Table of density of states near the Fermi level and net spin moment per atom for films with (10-10) faces that contain nickel

For 7 films with (10-10) faces that contain nickel, the density of states near the Fermi level and net spin moment per atom given below were calculated with PBE using VASP 6.6.1.

| crystal | crystal structure | film | DOS within 0.2 eV of the Fermi level (states/eV per atom) | net moment per atom (μB) |
|---|---|---|---|---|
| Fe2Ni(10-10) | P-3m1 | 10.5 Å | 1.08 | 2.025 |
| Mn2Fe4Ni3(10-10) | – | 10 Å, Mn at the surface | 1.10 | 2.264 |
| FeNi(10-10) | R-3m | 5.8 Å | 1.17 | 1.769 |
| Fe4Ni3Ru2(10-10) | – | 10 Å, Ru at the surface | 1.25 | 1.532 |
| Ni3Au(10-10) | – | 9 Å, Au at the surface | 1.60 | 0.447 |
| Ni3Cu(10-10) | – | 9 Å, Cu at the surface | 1.62 | 0.420 |
| Ni(10-10) | – | 9 Å, Ni at the surface | 1.89 | 0.656 |

Ni3Cu(10-10) has the smallest net spin moment per atom (0.420 μB), and Mn2Fe4Ni3(10-10) the largest (2.264 μB). The net spin moment per atom broadly runs against the density of states near the Fermi level: crystals whose density of states near the Fermi level is higher mostly have a smaller net spin moment per atom. Mn2Fe4Ni3(10-10) departs from this: its density of states near the Fermi level is higher than that of Fe2Ni(10-10) (1.10 states/eV per atom against 1.08 states/eV per atom), yet its net spin moment per atom is larger (2.264 μB against 2.025 μB). The 4 crystals that contain iron have a mean net spin moment per atom of 1.897 μB, the others one of 0.508 μB.